Computed effective electron mass, formation energy, minimum optical phonon frequency and minimum direct gap for crystals of space group Immm

Calculations with PBE in Quantum ESPRESSO gave the effective electron mass, formation energy, minimum optical phonon frequency and minimum direct gap of 6 crystals of space group Immm, which are collected in the table below.

```
crystal,electron mass (mₑ),formation energy (eV/atom),min. optical phonon at Γ (cm⁻¹),minimum direct gap (eV)
Lu2InN3,0.370,-1.17,96,1.63
Sc2InN3,0.427,-1.14,129,1.65
Y2InN3,0.386,-1.04,95,1.55
YSc2In2N5,0.159,-0.95,93,1.02
MgPb2SeS2,0.233,-0.77,38,1.38
Rb2NiTe2,0.550,-0.64,40,0.65
```

The minimum optical phonon frequency and the formation energy generally moved in opposite directions: a higher minimum optical phonon frequency mostly went with a lower formation energy. This tendency did not hold for Sc2InN3 and Lu2InN3. Although Sc2InN3 had the higher minimum optical phonon frequency (129 cm⁻¹ against 96 cm⁻¹), its formation energy of −1.14 eV/atom was higher than the −1.17 eV/atom of Lu2InN3. No crystal in the table exceeded Sc2InN3 in minimum optical phonon frequency (129 cm⁻¹), and none fell below MgPb2SeS2 (38 cm⁻¹).